The electron affinity and ionisation energy of films with (11-20) faces, as calculated

For 11 films with (11-20) faces, the electron affinity and ionisation energy were calculated with PBE+D3(BJ), using VASP, and are collected in the following table. All structures used here had first been relaxed with PBEsol.

```
crystal,crystal structure,film,electron affinity (eV),ionisation energy (eV)
CuCl(11-20),wurtzite,7.4 Å,3.90,5.309
Al3AsP2(11-20),P3m1,9.8 Å,4.66,5.545
Mg2BrCl3(11-20),P-6m2,4.3 Å,3.37,7.031
Li2SnN2(11-20),P-3m1,4.9 Å,3.73,4.253
AlInAsP(11-20),P3m1,6.1 Å,4.36,5.447
SnC(11-20),wurtzite,"7.1 Å, H-capped",2.17,4.778
CsKBr2(11-20),P-3m1,9.4 Å,1.67,5.728
Na3LiS4(11-20),P-6m2,8.6 Å,2.79,4.141
Ga2InSb2As(11-20),P3m1,6.5 Å,4.55,4.656
GaP(11-20),wurtzite,9.6 Å,3.87,5.447
AlInO3(11-20),R3c,10.3 Å,4.70,6.596
```

No clear relation between the ionisation energy and the electron affinity can be seen in this table.